Table of gap between filled and empty levels, outward shift of the neighbours and defect formation energy for point defects in crystals that contain selenium

Listed below are the gap between filled and empty levels, outward shift of the neighbours and defect formation energy of 18 point defects in crystals that contain selenium. All values were calculated with rev-vdW-DF2 in Quantum ESPRESSO.

| crystal | crystal structure | defect | gap between filled and empty levels (eV) | mean outward shift of neighbours (Å) | defect formation energy (eV) |
|---|---|---|---|---|---|
| WSeS | P-6m2 | S-on-W antisite (next to 6 S), cell of 24 atoms | 0.201 | 0.043 | 5.238 |
| Mo4TeSe4S3 | P3m1 | Se-on-Mo antisite (site 3 of 4), cell of 36 atoms | 0.000 | 0.150 | 5.120 |
| Mo2TeSe3 | P3m1 | Se vacancy (site 1 of 3), cell of 23 atoms | 0.022 | -0.035 | 3.254 |
| WMo3Se8 | P-6m2 | Se vacancy (site 1 of 4), cell of 35 atoms | 0.752 | -0.082 | 3.042 |
| MoSeS | P6_3mc | Se vacancy, cell of 23 atoms | 0.204 | -0.042 | 2.808 |
| WMo2Se2S4 | P3m1 | Se vacancy (next to 3 Mo), cell of 35 atoms | 0.026 | -0.056 | 2.680 |
| MoSe2 | P6_3/mmc | Se vacancy, +3.6% biaxial strain in the (0001) plane, cell of 23 atoms | 0.038 | -0.028 | 2.375 |
| TiMoTe3Se | P3m1 | Se vacancy, cell of 23 atoms | 0.066 | 0.371 | 1.848 |
| GeBiSbSe4 | R3m | Se vacancy (next to 3 Sb), cell of 27 atoms | 0.363 | -0.093 | 1.613 |
| GeSe | R3m | Ge-on-Se antisite, cell of 32 atoms | 0.000 | -0.061 | 1.334 |
| Mo2TeSe2S | P3m1 | Te-on-Se antisite (site 1 of 2), cell of 24 atoms | 0.415 | 0.048 | 0.775 |
| WMoSe2S2 | P-6m2 | Se-on-S antisite, cell of 24 atoms | 0.876 | 0.026 | 0.574 |
| Ge2SeS | Pmn2_1 | Se-on-S antisite, cell of 32 atoms | 0.842 | 0.082 | 0.258 |
| Ge4TeSe2S | Pm | S-on-Se antisite (site 1 of 2), cell of 32 atoms | 0.694 | -0.089 | -0.214 |
| WMoSe3S | P3m1 | Mo-on-W antisite, cell of 24 atoms | 0.799 | -0.004 | -0.404 |
| WMoTe2Se2 | P-6m2 | Mo-on-W antisite, cell of 24 atoms | 0.647 | 0.000 | -0.421 |
| W3MoSe3S5 | Pm | S-on-Se antisite (next to 3 W), cell of 24 atoms | 0.941 | -0.024 | -0.586 |
| W2Se3S | P3m1 | S-on-Se antisite (site 2 of 3), cell of 24 atoms | 0.915 | -0.023 | -0.614 |

The outward shift of the neighbours ranges from -0.093 Å for the Se vacancy in GeBiSbSe4 to 0.371 Å for the Se vacancy in TiMoTe3Se. In this set, the outward shift of the neighbours does not follow the gap between filled and empty levels in any clear way. All defects are neutral. Their energies are given for exchange of atoms with the pure elements.